Tin-doped crystals that contain iron: distance to the site's neighbours and change in volume per atom

This table contains calculated values of distance to the site's neighbours and change in volume per atom for 8 tin-doped crystals that contain iron. All calculations were done in MACE 0.3.16 using MACE-MPA-0.

```
crystal    crystal structure                      defect  mean distance to neighbours (Å)  change in volume (%)
Fe4AsP                  P4mm  Sn-doped, cell of 24 atoms                           2.6257                 2.925
LiFeAs                P4/nmm  Sn-doped, cell of 24 atoms                           2.5733                 2.830
Fe2BiSbO6                 R3  Sn-doped, cell of 40 atoms                           2.1086                 2.437
Fe2SiGe                P-6m2  Sn-doped, cell of 36 atoms                           2.5309                 2.219
FeReAs                 P-62m  Sn-doped, cell of 27 atoms                           2.4845                 1.990
GaFe3             Cu3Au type  Sn-doped, cell of 32 atoms                           2.6599                 1.811
Fe3Ge                  Fm-3m  Sn-doped, cell of 32 atoms                           2.5888                 1.767
FeSb3                   Im-3  Sn-doped, cell of 32 atoms                           2.6026                 0.085
```

Sn-doped GaFe3 has the largest distance to the site's neighbours (2.6599 Å) and Sn-doped Fe2BiSbO6 the smallest (2.1086 Å). A clear trend of the distance to the site's neighbours with the change in volume per atom is not found for these crystals.